# Calculated band gaps of crystals that contain tin

This table brings together the band gaps of 11 crystals that contain tin. The numbers come from calculations with evGW@r2SCAN in VASP 6.6.1. We took structures that had already been relaxed with r2SCAN. The mean atomic mass in the table is not a calculated result but follows directly from each formula.

| crystal | mean atomic mass (u) | band gap (eV) |
|---|---|---|
| Sn2PbTe3 (P-3m1) | 138 | 0.5 |
| HfSnPb2O6 (P4/mmm) | 81 | 2.8 |
| ZrSnPb2O6 (P4/mmm) | 72 | 2.6 |
| HfSnS4 (P-4m2) | 71 | 2.4 |
| Hf3SnO8 (P2) | 65 | 6.4 |
| ZrSnS4 (P-4m2) | 56 | 2.1 |
| WSnO5 (C2) | 55 | 4.6 |
| Ba2TiSnO6 (P4mm) | 54 | 5.2 |
| TiSnS4 (P-4m2) | 49 | 1.8 |
| GeSn3O8 (Pmmm) | 46 | 3.4 |
| Mg2GeSnS6 (R3) | 43 | 2.6 |

Hf3SnO8 stands out with the largest band gap in the table (6.4 eV), and Sn2PbTe3 has the smallest band gap (0.5 eV). Sorting by band gap leaves the mean atomic mass without a clear pattern. In the series TiSnS4 1.8 eV, ZrSnS4 2.1 eV, HfSnS4 2.4 eV, only one element changes, moving down its group, and the band gap rises at every step. For the 6 entries that contain oxygen, the mean band gap comes to 4.2 eV, while the remaining crystals average 1.9 eV.